## Computed formation energy and mean nearest-neighbour distance of crystals of three elements

The following formation energy and mean nearest-neighbour distance of 18 crystals of three elements were calculated with SevenNet at the SevenNet-l3i5 level. Values of mean atomic mass come from the chemical formula rather than from the calculations.

| crystal | structure | formation energy (eV/atom) | mean atomic mass (u) | mean nearest-neighbour distance (Å) |
|---|---|---|---|---|
| RbNaO6 | I222 | -0.59 | 25.56 | 1.7128 |
| MgSiN2 | Pna2_1 | -1.21 | 20.10 | 1.8356 |
| LiCuO | Cmcm | -1.10 | 28.83 | 1.8639 |
| AlInO3 | R-3c | -2.19 | 37.96 | 1.9626 |
| KSbF6 | P4_2/mcm | -2.63 | 34.36 | 2.0127 |
| LiTiO2 | I4_1/amd | -2.63 | 21.70 | 2.0395 |
| Y2GaN3 | P3m1 | -1.06 | 48.26 | 2.1272 |
| TiMoC2 | R-3m | -0.49 | 41.96 | 2.1696 |
| TaNbC2 | R-3m | -0.58 | 74.47 | 2.2408 |
| Si3Ge3Sn2 | Pm | 0.08 | 67.45 | 2.4664 |
| Cs2AgF4 | I4/mmm | -2.15 | 64.24 | 2.4680 |
| LiTlIr2 | P6_3/mmc | 0.19 | 148.94 | 2.6167 |
| W3Si5Ge | Fmm2 | -0.28 | 84.95 | 2.6258 |
| Ni2PtSn | Heusler | -0.23 | 107.79 | 2.6371 |
| NiPdW2 | Pmmm | 0.07 | 133.20 | 2.6461 |
| MnCrSe2 | P4/mmm | -0.31 | 66.22 | 2.6672 |
| Ca4Te3Se | Pm-3m | -1.72 | 77.76 | 3.1472 |
| K2Pb3Bi | R-3m | -0.25 | 151.46 | 3.5530 |

- Among these crystals, the largest mean nearest-neighbour distance belongs to K2Pb3Bi and the smallest mean nearest-neighbour distance to RbNaO6.
- In general, the mean atomic mass is higher where the mean nearest-neighbour distance is larger.
- Compare MnCrSe2 with LiTlIr2: the mean nearest-neighbour distance is 2.6672 Å against 2.6167 Å, while the mean atomic mass is 66.22 u against 148.94 u, so the mean atomic mass of MnCrSe2 is lower despite its larger mean nearest-neighbour distance.
- The comparison of LiTiO2 with LiCuO gives one more exception. Although LiTiO2 has the larger mean nearest-neighbour distance of the two, 2.0395 Å against 1.8639 Å, its mean atomic mass of 21.70 u is lower than the 28.83 u found for LiCuO.